# Computed change in volume per atom and distance to the site's neighbours of point defects in crystals that contain aluminium

Listed below are 11 point defects in crystals that contain aluminium together with their change in volume per atom and distance to the site's neighbours. The values come from LDA calculations performed in VASP.

\begin{tabular}{lrrrr}
\hline
crystal & crystal structure & defect & change in volume (\%) & mean distance to neighbours (Å) \\
\hline
AlCuO2 & R-3m & Hg-doped, cell of 28 atoms & 3.1 & 2.1744 \\
Al5BP2N4 & P3m1 & Se-doped, cell of 48 atoms & 0.9 & 2.1182 \\
AlInSbAs & P3m1 & Te-doped, cell of 36 atoms & 0.2 & 2.7926 \\
AlCu3 & Fm-3m & Ni-doped, cell of 32 atoms & -0.4 & 2.4466 \\
TiAlRu2 & Heusler & Cd-doped, cell of 32 atoms & 1.2 & 2.6703 \\
Mn2AlAg & P4/mmm & 12.5\% Cu & 0.2 & 2.6642 \\
AlIn3O6 & R3 & Sn-doped, cell of 40 atoms & 0.5 & 2.1041 \\
YSc2AlN4 & Pmmm & O-doped, cell of 32 atoms & -0.4 & 2.2629 \\
Al5InN6 & P3m1 & 16.7\% C & 1.2 & 2.0937 \\
AlSb & I-4m2 & 25\% Sn, −1.5\% biaxial strain in the (001) plane & 4.6 & 2.8554 \\
AlInAsP & R3m & Se-doped, cell of 28 atoms & 0.5 & 2.5991 \\
\hline
\end{tabular}

The largest distance to the site's neighbours in the table belongs to AlSb with 25% Sn (2.8554 Å), and the smallest to Al5InN6 with 16.7% C (2.0937 Å). No clear relation between the distance to the site's neighbours and the change in volume per atom is apparent in this table. For the 3 entries that contain nitrogen, the distance to the site's neighbours averages 2.1583 Å. The corresponding mean for the other entries is 2.5383 Å.